This table gives calculated values of the band gap and mean nearest-neighbour distance for 7 crystals that contain sulfur. The calculations were carried out with PBEsol in VASP 6.6.1. Unlike the other columns, the mean atomic mass is not calculated but is fixed by the chemical formula.

| crystal | band gap (eV) | mean nearest-neighbour distance (Å) | mean atomic mass (u) |
|---|---|---|---|
| ZnSnPb3S5 (I4mm) | 0.273 | 2.586 | 96.6 |
| Cd4PbS5 (I4/mmm) | 0.000 | 2.680 | 81.7 |
| Re3Sb2S3 (P-62m) | 0.000 | 2.488 | 112.3 |
| Pb6Te4SeS (Cmmm) | 0.192 | 3.069 | 155.4 |
| GeSnPb2S6 (Amm2) | 1.168 | 2.390 | 79.8 |
| K2TaNbS6 (Pm) | 0.200 | 2.500 | 54.4 |
| MgSO (R3m) | 0.000 | 1.878 | 24.1 |

In this table, the band gap and the mean atomic mass show no clear relation to each other.